Calculated Young's modulus, longitudinal speed of sound, density and transverse speed of sound of crystals that contain arsenic

For 13 crystals that contain arsenic, the table gives the Young's modulus, longitudinal speed of sound, density and transverse speed of sound as calculated with PBEsol in VASP.

```
crystal,structure,Young's modulus (GPa),longitudinal speed of sound (km/s),density (g/cm³),transverse speed of sound (km/s)
Al3CuAs2Se2,P-4m2,87,5.253,4.242,2.80
AlInAsP,Pmm2,90,5.213,4.280,2.86
ScPdAs,half-Heusler,117,5.142,6.766,2.54
Al5As3P2,R3m,106,6.466,3.195,3.62
Cd2SiGeAs4,I-4,79,4.436,5.316,2.40
Li3As,P6_3/mmc,74,5.575,2.533,3.53
AlIn2As2P,I-4m2,83,4.757,4.769,2.61
CaMg2AsP,P3m1,98,6.146,2.933,3.72
BiSb6As,R3m,65,3.384,7.090,1.91
BaCuAs,P-6m2,92,4.140,6.329,2.42
ZnAlAsS,R3m,94,5.565,3.920,3.06
In4AsPN2,P-42m,83,4.630,5.983,2.28
Al2SbAs,P-6m2,75,4.731,5.069,2.35
```

The density ranges from 2.533 g/cm³ for Li3As to 7.090 g/cm³ for BiSb6As. Crystals with a higher longitudinal speed of sound tend to have a lower density, though not without exception. ScPdAs and Cd2SiGeAs4 go against this tendency: ScPdAs has the higher longitudinal speed of sound of the two (5.142 km/s against 4.436 km/s), yet its density, 6.766 g/cm³, is higher than that of Cd2SiGeAs4, 5.316 g/cm³. Likewise, Al5As3P2 has the higher longitudinal speed of sound when compared with Li3As (6.466 km/s against 5.575 km/s), but the density of Al5As3P2, 3.195 g/cm³, is higher than that of Li3As, 2.533 g/cm³. The calculations say nothing about whether each of these crystals can be made. Some of them have so far existed only on paper.